**Minimum direct gap, effective electron mass and effective hole mass of crystals that contain oxygen**

This section reports the minimum direct gap, effective electron mass and effective hole mass of 11 crystals that contain oxygen. The values were computed at the vdW-DF2 level using SIESTA. Before these calculations, all structures were relaxed with PBE. The mean atomic mass is not a calculated result. It follows directly from the chemical formula.

```
crystal     structure  minimum direct gap (eV)  electron mass (mₑ)  mean atomic mass (u)  hole mass (mₑ)
Zn3As2O8         C2/c                    2.248                0.34                 36.46           5.385
GaIn2BiO6          R3                    2.438                1.13                 60.43           2.844
LuYSi2O7           C2                    4.686                0.51                 39.28           2.721
WSnO5          Pmn2_1                    1.139                0.76                 54.65           2.654
LaGa2BiO6       P-3m1                    2.535                0.58                 58.33           2.391
AlGaIn2O6          R3                    2.023                0.22                 42.23           1.801
LaLu2BiO6       P-3m1                    1.885                0.53                 79.38           1.657
LaSc2BiO6       P-3m1                    2.199                0.54                 53.38           1.616
Ba2SrTi3O9      P-3m1                    1.970                0.62                 43.32           1.203
MgZn3O4         P-43m                    1.596                0.22                 35.56           0.653
Zn3CdO4          Amm2                    0.380                0.09                 46.57           0.264
```

The minimum direct gap ranges from 0.380 eV for Zn3CdO4 to 4.686 eV for LuYSi2O7. The effective hole mass and the minimum direct gap tend to increase together. The tendency does not hold for WSnO5 and LaSc2BiO6. Of the two, WSnO5 has the larger effective hole mass, at 2.654 mₑ compared with 1.616 mₑ. Its minimum direct gap, however, is smaller: 1.139 eV compared with 2.199 eV. A mean minimum direct gap of 1.408 eV is found for the 3 crystals that contain zinc. The rest of the table gives a mean of 2.359 eV.